The table below lists the surface energy, density of states near the Fermi level and mean nearest-neighbour distance of 9 films with (11-20) faces, calculated with PBEsol in VASP 6.6.1.

| crystal | crystal structure | film | surface energy (J/m²) | DOS within 0.2 eV of the Fermi level (states/eV per atom) | mean nearest-neighbour distance (Å) |
|---|---|---|---|---|---|
| TiWN2(11-20) | P-6m2 | 7.1 Å | 3.173 | 0.68 | 2.07 |
| NiAuPdSn(11-20) | P3m1 | 4.0 Å | 1.122 | 0.67 | 2.51 |
| HfTaCN(11-20) | R3m | 7.9 Å | 3.297 | 0.42 | 2.12 |
| NbMoN2(11-20) | P-6m2 | 5.9 Å | 2.028 | 0.46 | 2.06 |
| Ag3Pd(11-20) | P-6m2 | 7.0 Å | 1.348 | 0.45 | 2.73 |
| Li2CdGe2Sn(11-20) | R3m | 6.7 Å | 0.614 | 0.41 | 2.69 |
| TiAl2Ni3(11-20) | P-3m1 | 8.2 Å | 1.946 | 0.58 | 2.44 |
| AuPd(11-20) | WC type | 8.4 Å | 1.618 | 0.93 | 2.69 |
| NbSi3C4(11-20) | R3m | 7.8 Å | 2.366 | 0.21 | 1.86 |

Of the crystals in the table, AuPd(11-20) has the highest density of states near the Fermi level, at 0.93 states/eV per atom, and NbSi3C4(11-20) has the lowest, at 0.21 states/eV per atom. The mean nearest-neighbour distance and the density of states near the Fermi level show no clear relation in this table. Averaged over the 3 crystals that contain palladium, the density of states near the Fermi level is 0.68 states/eV per atom, against 0.46 states/eV per atom for the rest.